**Density and mean nearest-neighbour distance of crystals that contain chromium**

This table contains calculated values of density and mean nearest-neighbour distance for 9 crystals that contain chromium. The calculations used PBEsol and were carried out in the unnamed plane-wave code. Mean atomic mass is listed for reference. It is determined by the formula and not by the calculations.

| crystal | density (g/cm³) | mean atomic mass (u) | mean nearest-neighbour distance (Å) |
|---|---|---|---|
| Ta4Cr3RuN4 (I4mm) | 12.95 | 86.41 | 2.07 |
| TaCrAlC (P6_3mc) | 9.00 | 67.98 | 2.18 |
| NbCrN2 (Imma) | 7.50 | 43.23 | 2.09 |
| CrAs (NiAs type) | 6.89 | 63.46 | 2.48 |
| CrMoP2 (P-6m2) | 6.68 | 52.47 | 2.35 |
| CrCdSeS (R3m) | 6.13 | 68.86 | 2.56 |
| Cr4InAuS8 (F-43m) | 5.03 | 55.45 | 2.38 |
| CrWO6 (P4/nmm) | 5.01 | 41.48 | 1.71 |
| Ca2Cr2O5 (Pbam) | 4.28 | 29.35 | 1.99 |

The largest value of density is found for Ta4Cr3RuN4, the smallest for Ca2Cr2O5. The two values are 12.95 g/cm³ and 4.28 g/cm³. On the whole, density follows mean atomic mass. Entries with a higher mean atomic mass mostly show a higher density. The tendency does not hold for CrCdSeS compared with NbCrN2. Although the mean atomic mass of CrCdSeS is higher (68.86 u against 43.23 u), its density, 6.13 g/cm³, is lower than the 7.50 g/cm³ of NbCrN2. Density is mean atomic mass divided by volume per atom. For CrCdSeS the volume per atom is 18.7 Å³, for NbCrN2 it is 9.6 Å³. The larger volume makes CrCdSeS the less dense of the two, even with its heavier atoms.